The table below lists the minimum direct gap, surface energy and mean nearest-neighbour distance of 14 films with (110) faces that contain oxygen, calculated with r2SCAN in the unnamed plane-wave code.

| crystal | crystal structure | film | minimum direct gap (eV) | surface energy (J/m²) | mean nearest-neighbour distance (Å) |
|---|---|---|---|---|---|
| Ba3ZnN2O(110) | P4/mmm | 5.7 Å | 1.038 | 0.35 | 2.236 |
| NbBiO4(110) | Cmc2_1 | 11.3 Å | 3.171 | 0.53 | 1.976 |
| TiO2(110) | C2/m | 3.6 Å | 3.648 | 0.67 | 1.810 |
| Mg2V2O7(110) | C2/m | 5.0 Å | 3.168 | 0.67 | 1.760 |
| ZnMoO4(110) | P2/c | 10.8 Å | 2.886 | 0.67 | 1.820 |
| LuVO4(110) | I4_1/amd | 7.5 Å | 3.015 | 0.97 | 1.793 |
| LaTaO4(110) | Cmc2_1 | 11.4 Å | 4.506 | 0.98 | 1.986 |
| YPO4(110) | I4_1/amd | 7.3 Å | 5.307 | 1.07 | 1.667 |
| YTaO4(110) | C2/c | 9.5 Å | 4.475 | 1.24 | 1.953 |
| Sr2SnO4(110) | Cmce | 7.8 Å | 3.060 | 1.25 | 2.111 |
| ThSiO4(110) | I4_1/amd | 7.6 Å | 4.618 | 1.26 | 1.754 |
| HfSiO4(110) | I4_1/amd | 4.7 Å | 4.560 | 1.51 | 1.721 |
| Li2SiO3(110) | Cmc2_1 | 4.6 Å | 4.882 | 1.68 | 1.667 |
| TaBO4(110) | I4_1/amd | 13.2 Å | 3.811 | 1.80 | 1.567 |

Of the crystals in the table, YPO4(110) has the largest minimum direct gap at 5.307 eV, and Ba3ZnN2O(110) the smallest at 1.038 eV. There is a general tendency for the minimum direct gap to be larger in crystals with a higher surface energy. One departure from the trend concerns TaBO4(110) and YPO4(110). With a surface energy of 1.80 J/m², TaBO4(110) lies above YPO4(110) at 1.07 J/m², but its minimum direct gap, 3.811 eV, is smaller than that of YPO4(110), 5.307 eV. The mean minimum direct gap is 4.687 eV for the 3 crystals that contain silicon and 3.462 eV for all other crystals in the table.